# A table of minimum optical phonon frequency, elastic constant C33 and volume per atom for crystals of space group R-3m

In the table that follows, each of 14 crystals of space group R-3m is listed with its minimum optical phonon frequency, elastic constant C33 and volume per atom, as calculated in SevenNet 0.13.0 with SevenNet-l3i5.

| crystal | min. optical phonon at Γ (cm⁻¹) | C33 (GPa) | volume per atom (Å³) |
|---|---|---|---|
| KBiF4 | 13.51 | 59.7 | 17.72 |
| LiAlTe2 | 49.87 | 61.4 | 24.92 |
| RbBiF4 | -69.57 | 62.5 | 18.89 |
| K2Na3F5 | 63.63 | 65.3 | 15.54 |
| CsBiF4 | -95.88 | 70.9 | 20.36 |
| LiScF4 | -140.05 | 76.2 | 11.45 |
| BaPbF4 | 29.32 | 93.2 | 19.27 |
| Al4NiRu | 48.97 | 132.8 | 16.00 |
| ScZn2AuPd4 | 30.23 | 184.5 | 15.86 |
| ZnCd4O5 | 52.21 | 206.3 | 12.97 |
| ZrGe5N8 | 46.46 | 318.8 | 10.96 |
| AlIn4N5 | 68.87 | 335.8 | 12.12 |
| VMnN2 | -102.52 | 388.7 | 8.75 |
| Nb2BC | 186.99 | 427.8 | 11.93 |

Broadly speaking, the crystals with a higher elastic constant C33 are those with a smaller volume per atom, though the link is a tendency rather than a rule. CsBiF4 and KBiF4 go against this tendency. CsBiF4 has the higher elastic constant C33 (70.9 GPa against 59.7 GPa), yet its volume per atom is larger: 20.36 Å³ against 17.72 Å³. The elastic constant C33 ranges from 59.7 GPa for KBiF4 up to 427.8 GPa for Nb2BC. The table reports phonon frequencies, and the negative ones deserve a word of explanation. By convention they mark imaginary frequencies, which show that the structure would not remain stable in this form.